Calculated mean nearest-neighbour distance and surface energy of films with (110) faces

This section reports calculated mean nearest-neighbour distance and surface energy for 10 films with (110) faces. All values were obtained with MACE-MPA-0 as implemented in MACE.

| crystal | crystal structure | film | mean nearest-neighbour distance (Å) | surface energy (J/m²) |
|---|---|---|---|---|
| LaMg(110) | CsCl type | 16.8 Å | 3.4097 | 0.68 |
| YAg(110) | CsCl type | 12.7 Å | 3.0997 | 0.95 |
| LiInSn(110) | half-Heusler | 11.8 Å | 2.9266 | 0.42 |
| CdTe(110) | zinc blende | 7.0 Å | 2.8203 | 0.18 |
| Ti(110) | fcc | 11.5 Å | 2.8003 | 1.89 |
| Si2Sn(110) | I4/mmm | 11.8 Å | 2.6270 | 0.48 |
| InP(110) | zinc blende | 10.5 Å | 2.5460 | 0.57 |
| VCo2Sn(110) | Heusler | 6.4 Å | 2.5028 | 1.44 |
| Pt2SiGe(110) | P4mm | 4.9 Å | 2.4880 | 0.61 |
| ZnO(110) | P4_2/mnm | 13.7 Å | 1.9487 | 0.88 |

Sorting the crystals by mean nearest-neighbour distance does not bring out any consistent trend in the surface energy. Although the mean nearest-neighbour distance is almost identical for InP(110) (2.5460 Å) and VCo2Sn(110) (2.5028 Å), the surface energy is 0.57 J/m² for the former and 1.44 J/m² for the latter.